The lattice parameter a and maximum zone-centre phonon frequency without LO shift of crystals of space group P3m1 that contain sulfur as calculated

Listed here are the lattice parameter a and maximum zone-centre phonon frequency without LO shift of 11 crystals of space group P3m1 that contain sulfur, each value calculated with r2SCAN+rVV10 in the unnamed code.

| crystal | a (Å) | max. phonon at Γ, no LO shift (cm⁻¹) |
|---|---|---|
| Zr4Te3Se3S2 | 3.75 | 315 |
| Pt2TeSe2S | 3.76 | 308 |
| Ge2TeSe2S | 3.58 | 349 |
| CdZnS2 | 3.94 | 332 |
| ScInSiS | 4.40 | 330 |
| WMoSe2S2 | 3.23 | 443 |
| ScInGeS | 4.42 | 289 |
| ScInCS | 3.84 | 629 |
| Zn2Cd2SeS3 | 3.99 | 342 |
| Pt2TeSeS2 | 3.59 | 278 |
| ZrHf2Se5S | 3.74 | 303 |

- The maximum zone-centre phonon frequency without LO shift ranges from 278 cm⁻¹ for Pt2TeSeS2 to 629 cm⁻¹ for ScInCS.
- The maximum zone-centre phonon frequency without LO shift and the lattice parameter a do not appear to be related in any clear way here.
- The maximum zone-centre phonon frequency without LO shift drops steadily as the changing element moves down its group (ScInCS 629 cm⁻¹, ScInSiS 330 cm⁻¹, ScInGeS 289 cm⁻¹).